For 12 films with (10-10) faces, we collect here the mean nearest-neighbour distance, minimum direct gap and electron affinity as obtained from PBEsol calculations carried out in Quantum ESPRESSO.

| crystal | crystal structure | film | mean nearest-neighbour distance (Å) | minimum direct gap (eV) | electron affinity (eV) |
|---|---|---|---|---|---|
| ScAlN2(10-10) | R-3m | 5.3 Å | 1.901 | 0.52 | 4.11 |
| NaLaTe2(10-10) | R-3m | 4.0 Å | 3.002 | 0.60 | 3.86 |
| AlInCu2O4(10-10) | P-3m1 | 10.6 Å | 1.880 | 0.90 | 4.47 |
| GaInCu2O4(10-10) | P-3m1 | 5.4 Å | 1.876 | 0.97 | 4.61 |
| CdSe(10-10) | – | 11 Å, Se at the surface | 2.587 | 1.11 | 4.55 |
| AlInO3(10-10) | P6_3/mmc | 5.6 Å | 1.894 | 1.59 | 4.49 |
| CdPbS2(10-10) | R-3m | 4.6 Å | 2.587 | 1.67 | 3.85 |
| AgCl(10-10) | wurtzite | 3.6 Å | 2.456 | 1.81 | 3.79 |
| Al5GaN6(10-10) | P31m | 4.7 Å | 1.831 | 1.96 | 3.50 |
| AlP(10-10) | wurtzite | 6.7 Å | 2.304 | 2.03 | 4.05 |
| MgO(10-10) | P6_3/mmc | 9.1 Å | 1.989 | 3.08 | 2.23 |
| BaCl2(10-10) | P-62m | 6.9 Å | 2.980 | 5.25 | 2.31 |

Crystals with a larger minimum direct gap tend to have a smaller electron affinity. Not every pair follows this pattern. Although AlInO3(10-10) has a larger minimum direct gap than NaLaTe2(10-10), 1.59 eV versus 0.60 eV, its electron affinity of 4.49 eV is larger than that of NaLaTe2(10-10), which is 3.86 eV. The comparison of GaInCu2O4(10-10) with ScAlN2(10-10) gives a further case of this kind. With a minimum direct gap of 0.97 eV, GaInCu2O4(10-10) lies above ScAlN2(10-10) at 0.52 eV, and still its electron affinity (4.61 eV) is larger than that of ScAlN2(10-10) (4.11 eV). Among these crystals, BaCl2(10-10) has the largest minimum direct gap, at 5.25 eV, while ScAlN2(10-10) has the smallest, at 0.52 eV.